### Point defects in crystals that contain copper: maximum shift of a host atom, outward shift of the neighbours and defect formation energy

The table below lists maximum shift of a host atom, outward shift of the neighbours and defect formation energy for 10 point defects in crystals that contain copper, calculated with SevenNet-0 in SevenNet 0.13.0.

```json
[
  {"crystal": "GaCuSiSe4", "crystal structure": "I-4", "defect": "Si vacancy, cell of 34 atoms", "max. shift of a host atom (Å)": 0.78, "mean outward shift of neighbours (Å)": -0.463, "defect formation energy (eV)": 2.0},
  {"crystal": "CuBS2", "crystal structure": "I-42d", "defect": "B-on-Cu antisite, cell of 32 atoms", "max. shift of a host atom (Å)": 0.25, "mean outward shift of neighbours (Å)": -0.251, "defect formation energy (eV)": 1.9},
  {"crystal": "CuAu7", "crystal structure": "C2/m", "defect": "Au vacancy (site 3 of 4), cell of 23 atoms", "max. shift of a host atom (Å)": 0.16, "mean outward shift of neighbours (Å)": -0.052, "defect formation energy (eV)": 0.4},
  {"crystal": "LuZnCuAs2", "crystal structure": "P3m1", "defect": "Zn vacancy, cell of 29 atoms", "max. shift of a host atom (Å)": 0.15, "mean outward shift of neighbours (Å)": -0.052, "defect formation energy (eV)": 0.9},
  {"crystal": "AlCoCu", "crystal structure": "P3m1", "defect": "Co-on-Al antisite, cell of 27 atoms", "max. shift of a host atom (Å)": 0.08, "mean outward shift of neighbours (Å)": -0.033, "defect formation energy (eV)": -0.1},
  {"crystal": "InCuSeS", "crystal structure": "Pmm2", "defect": "Cu vacancy, cell of 31 atoms", "max. shift of a host atom (Å)": 0.10, "mean outward shift of neighbours (Å)": -0.019, "defect formation energy (eV)": 0.3},
  {"crystal": "CuRh2S4", "crystal structure": "spinel", "defect": "Cu vacancy, cell of 27 atoms", "max. shift of a host atom (Å)": 0.07, "mean outward shift of neighbours (Å)": 0.070, "defect formation energy (eV)": 0.6},
  {"crystal": "GaInCu2O4", "crystal structure": "P-3m1", "defect": "In vacancy, cell of 31 atoms", "max. shift of a host atom (Å)": 0.24, "mean outward shift of neighbours (Å)": 0.122, "defect formation energy (eV)": 5.0},
  {"crystal": "Na6CuAuO4", "crystal structure": "Cmmm", "defect": "Na vacancy (site 3 of 4), cell of 47 atoms", "max. shift of a host atom (Å)": 0.38, "mean outward shift of neighbours (Å)": 0.150, "defect formation energy (eV)": 1.9},
  {"crystal": "CuBiSeO", "crystal structure": "P4/nmm", "defect": "Bi-on-Cu antisite, cell of 32 atoms", "max. shift of a host atom (Å)": 0.31, "mean outward shift of neighbours (Å)": 0.245, "defect formation energy (eV)": 1.5}
]
```

The data show that a higher defect formation energy is usually found alongside a larger maximum shift of a host atom. Compared with the In vacancy in GaInCu2O4, the Na vacancy in Na6CuAuO4 has a larger maximum shift of a host atom, 0.38 Å against 0.24 Å. Its defect formation energy, however, is lower: 1.9 eV against 5.0 eV.